Using the unnamed code with r2SCAN+SOC, the density of states at the Fermi level, density and volume per atom were calculated for 13 crystals of two elements, and the results are collected below.

| crystal | DOS at the Fermi level (states/eV per atom) | density (g/cm³) | volume per atom (Å³) |
|---|---|---|---|
| GeSn (wurtzite) | 0.011 | 5.5 | 28.729 |
| AuSn (P6_3/mmc) | 0.389 | 9.7 | 27.104 |
| ScSb (rock salt) | 0.139 | 5.4 | 25.431 |
| MgSn3 (P6_3/mmc) | 0.545 | 6.2 | 25.428 |
| ScAs (rock salt) | 0.107 | 4.9 | 20.507 |
| ZrTa (Cmmm) | 1.532 | 11.3 | 20.082 |
| ScP (rock salt) | 0.107 | 3.4 | 18.804 |
| HfMo2 (cubic Laves) | 0.470 | 11.5 | 17.884 |
| MgAg3 (P6_3/mmc) | 0.215 | 8.3 | 17.433 |
| CoTe (NiAs type) | 0.660 | 9.0 | 17.253 |
| HfZn2 (cubic Laves) | 1.242 | 10.7 | 16.067 |
| MgZn2 (cubic Laves) | 0.213 | 5.3 | 16.046 |
| NbP (WC type) | 0.185 | 6.4 | 16.017 |

In general, the density of states at the Fermi level is higher where the density is higher, although the trend is not strict. The tendency does not hold for GeSn compared with MgZn2. Although the density of GeSn is higher, 5.5 g/cm³ as opposed to 5.3 g/cm³, its density of states at the Fermi level of 0.011 states/eV per atom is lower than the 0.213 states/eV per atom of MgZn2. AuSn and MgSn3 also do not follow the trend. The density is higher for AuSn (9.7 g/cm³) than for MgSn3 (6.2 g/cm³), while the density of states at the Fermi level of AuSn (0.389 states/eV per atom) is lower than that of MgSn3 (0.545 states/eV per atom). Averaged over the 3 crystals that contain scandium, the density of states at the Fermi level is 0.118 states/eV per atom. For the remaining crystals the mean is 0.546 states/eV per atom.